Formation energy and Debye temperature of crystals that contain oxygen

We report the formation energy and Debye temperature of 16 crystals that contain oxygen, calculated at the MACE-MPA-0 level with MACE 0.3.16.

```
crystal              formation energy (eV/atom)  elastic Debye temperature (K)
Ba2LaTi3O8 (P4/mmm)                      -3.162                          489.5
TiNbO4 (P-42_1m)                         -2.884                          572.8
Ba2CaNb3O9 (Cmmm)                        -2.874                          440.8
SrLiNb2O6 (Cmmm)                         -2.732                          576.1
Mg2TiGeO6 (R3)                           -2.673                          669.5
ScAlGa2O6 (P-6m2)                        -2.548                          525.5
HfSiGeSnO8 (Cmmm)                        -2.422                          618.2
Li3AlGa2O6 (P31m)                        -2.204                          523.6
ZnSiO3 (C2/m)                            -2.202                          523.9
SrCuO2 (P4/mmm)                          -1.854                          463.3
MgZn4O5 (P6_3mc)                         -1.811                          420.8
Li2ZnO2 (P2_1/c)                         -1.705                          467.6
NbRuPb2O6 (P4/mbm)                       -1.681                          338.9
MgZnCd2O4 (Cmc2_1)                       -1.647                          312.9
MgZn3Cd3O7 (Cm)                          -1.536                          315.3
GePbO4 (Cmmm)                            -1.302                          448.5
```

Crystals with a higher Debye temperature tend to have a lower formation energy. HfSiGeSnO8 and Ba2LaTi3O8 go against this trend: HfSiGeSnO8 has the higher Debye temperature of the two (618.2 K against 489.5 K), yet its formation energy is higher (-2.422 eV/atom against -3.162 eV/atom). With almost equal Debye temperatures of 440.8 K and 448.5 K, Ba2CaNb3O9 and GePbO4 still differ clearly in formation energy: -2.874 eV/atom against -1.302 eV/atom.